Table of Young's modulus, band gap, elastic constant C13 and elastic constant C44 for crystals of space group P-3m1

Values of Young's modulus, band gap, elastic constant C13 and elastic constant C44 are given for 9 crystals of space group P-3m1. They were obtained from PBEsol calculations run in CP2K.

```
crystal    Young's modulus (GPa)  band gap (eV)  C13 (GPa)  C44 (GPa)
ZrPb2O6                    152.3          0.000     121.11       95.7
La2O3                      117.2          3.727      85.49       64.6
CsLiI2                      16.8          3.216      10.02       10.6
Hf2P2S                      92.2          0.173      55.21       49.8
Zn2PbN2                    133.6          0.000      89.23       43.2
CrAgS2                      48.2          0.346      77.70        5.8
AlIn2Sb3                    34.8          0.000      51.97       31.8
Al2GaInS6                   82.7          0.853      44.08       45.6
Y2O3                       141.3          4.109     102.01       88.8
```

The table shows a broad positive relation between Young's modulus and elastic constant C13: a higher Young's modulus usually accompanies a higher elastic constant C13. The trend does not hold for Hf2P2S relative to CrAgS2: Young's modulus 92.2 GPa against 48.2 GPa, elastic constant C13 55.21 GPa against 77.70 GPa. The crystal with the higher Young's modulus thus has the lower elastic constant C13. The Young's modulus ranges from 16.8 GPa for CsLiI2 to 152.3 GPa for ZrPb2O6. Crystals that contain oxygen (3 in the table) average 136.9 GPa in Young's modulus, against 68.0 GPa for the others.